**Computed formation energy and density for crystals of space group P4/mmm that contain lead**

The table covers 8 crystals of space group P4/mmm that contain lead. Their formation energy and density were obtained from calculations with PET-OMAD-S in UPET.

| crystal | formation energy (eV/atom) | density (g/cm³) |
|---|---|---|
| CsKPb2I6 | -1.07 | 4.62 |
| YPbPSe | -1.00 | 6.74 |
| SnPb3S4 | -0.53 | 7.15 |
| SnPb3Se4 | -0.51 | 7.85 |
| PbSnS2 | -0.50 | 6.56 |
| Sc2ZnPb | -0.38 | 7.28 |
| SnPb3Te4 | -0.35 | 7.90 |
| HgPbTeS | -0.24 | 8.74 |

Crystals with a higher density tend to have a higher formation energy as well. Compare SnPb3S4 and PbSnS2: density 7.15 g/cm³ and 6.56 g/cm³, formation energy -0.53 eV/atom and -0.50 eV/atom. Despite the higher density, SnPb3S4 has the lower formation energy.

In the table, CsKPb2I6 has the lowest density, 4.62 g/cm³, and HgPbTeS the highest, 8.74 g/cm³. In the series SnPb3S4 7.15 g/cm³, SnPb3Se4 7.85 g/cm³, SnPb3Te4 7.90 g/cm³, one element moves down its group, and the density rises at each step.